## Computed effective electron mass and minimum direct gap for a set of crystals that contain zinc

FLEUR calculations at the PBE level supplied the effective electron mass and minimum direct gap of the 7 crystals that contain zinc collected here. Unlike the other columns, the mean atomic mass comes straight from the formula rather than from the calculations.

```
crystal           electron mass (mₑ)  mean atomic mass (u)  minimum direct gap (eV)
Mg4ZnO5 (I4/m)                 0.318                    24                     3.64
ZrZnO3 (R3c)                   0.483                    41                     3.62
RbScZnN2 (P-4m2)               0.282                    45                     1.86
Mg4ZnSe5 (I4/m)                0.304                    56                     1.31
ZnPbSeS (P3m1)                 0.143                    96                     1.00
ZnGeN2 (R-3m)                  0.421                    42                     0.96
Zn3Te2Se (P3m1)                0.080                    88                     0.55
```

As a rule, though not without exceptions, the mean atomic mass is lower where the minimum direct gap is larger. One pair that goes against it is Mg4ZnSe5 and ZnGeN2. Although Mg4ZnSe5 has the larger minimum direct gap, 1.31 eV compared with 0.96 eV, its mean atomic mass of 56 u is higher than the 42 u of ZnGeN2.